Calculated values of mean nearest-neighbour distance and density for crystals of two elements

Calculations with Buckingham, carried out in LAMMPS, gave the mean nearest-neighbour distance and density of 13 crystals of two elements shown in the table. The mean atomic mass was not calculated but followed directly from the formula of each crystal.

```
crystal          mean nearest-neighbour distance (Å)  density (g/cm³)  mean atomic mass (u)
TiO2 (P6_3/mmc)                                 1.84              1.7                    27
TiO2 (Pbcn)                                     1.91              4.4                    27
TiO2 (P6_222)                                   1.84              2.1                    27
TiO2 (P4_2/nmc)                                 1.93              4.6                    27
TiO2 (P4_12_12)                                 1.84              1.7                    27
TiO2 (P3_121)                                   1.84              2.1                    27
TiO2 (fluorite)                                 2.08              4.8                    27
TiO2 (Pbca)                                     1.92              4.2                    27
TiO2 (P4_2/mnm)                                 1.93              4.4                    27
TiO2 (rutile)                                   1.93              4.4                    27
TiO2 (C2/m)                                     1.88              3.7                    27
TiO2 (Pnma)                                     1.87              2.6                    27
TiO2 (Fd-3m)                                    1.84              1.7                    27
```

Crystals with a higher density generally had a larger mean nearest-neighbour distance, although the trend was not strict. The trend was broken by TiO2 (Pbcn) and TiO2 (Pbca): although the density was higher for TiO2 (Pbcn) (4.4 g/cm³) than for TiO2 (Pbca) (4.2 g/cm³), the mean nearest-neighbour distance of TiO2 (Pbcn) was smaller, at 1.91 Å against 1.92 Å.